We calculated the Debye temperature and shear modulus of 11 crystals that contain arsenic with PET-OMat-S, using UPET 0.3.1, and list them in the table.

```
crystal        structure  elastic Debye temperature (K)  shear modulus (GPa)
GaIn4Sb3As2          R3m                         200.92                   20
Al4Ga2Sb3As3          Pm                         300.44                   32
Ga3InAs2N2            Pm                         335.36                   40
Al4SbAs2P           Amm2                         363.52                   35
K4CdAs2             R-3m                         163.64                    7
Sc5As4Se            I4/m                         395.55                   52
In3As2P             Imm2                         252.72                   28
AlGa2As2N           Imm2                         397.13                   50
Ga3In4AsP6            Cm                         322.18                   36
Na4Au2SbAs          Amm2                         160.70                   11
ScAlGa4In2As8         Pm                         260.18                   25
```

The highest Debye temperature belongs to AlGa2As2N (397.13 K) and the lowest to Na4Au2SbAs (160.70 K). On the whole, the Debye temperature is higher where the shear modulus is higher, although the rule is not strict. Not every pair fits, however. Compared with Al4SbAs2P, Ga3InAs2N2 has the higher shear modulus, 40 GPa against 35 GPa, and still its Debye temperature of 335.36 K is lower than the 363.52 K of Al4SbAs2P.